### Calculated distance to the site's neighbours and change in volume per atom across point defects in crystals that contain indium

The table below lists the distance to the site's neighbours and change in volume per atom of 8 point defects in crystals that contain indium, all calculated with r2SCAN in VASP 6.6.1.

| crystal | crystal structure | defect | mean distance to neighbours (Å) | change in volume (%) |
|---|---|---|---|---|
| AlIn3N4 | Pm | Si-doped, cell of 32 atoms | 1.8078 | -0.11 |
| In2AsP | R3m | 6.25% Si | 2.4273 | -0.99 |
| AlIn2As3 | Imm2 | Cd-doped, cell of 30 atoms | 2.6259 | 1.36 |
| In2CdSe4 | P-42m | Cl-doped, cell of 28 atoms | 2.7194 | 1.59 |
| GaIn2AsP2 | P3m1 | 12.5% Te | 2.8020 | 3.93 |
| InPt7 | Fm-3m | Hg-doped, cell of 32 atoms | 2.8343 | 0.11 |
| InS | Pnnm | 12.5% Pb | 2.8543 | -2.96 |
| GaIn2Te3 | P-3m1 | 25% Sn | 3.1524 | 1.53 |

The table spans distance to the site's neighbours values from 1.8078 Å for Si-doped AlIn3N4 up to 3.1524 Å for GaIn2Te3 with 25% Sn. For these crystals, change in volume per atom and distance to the site's neighbours do not follow each other in any clear way.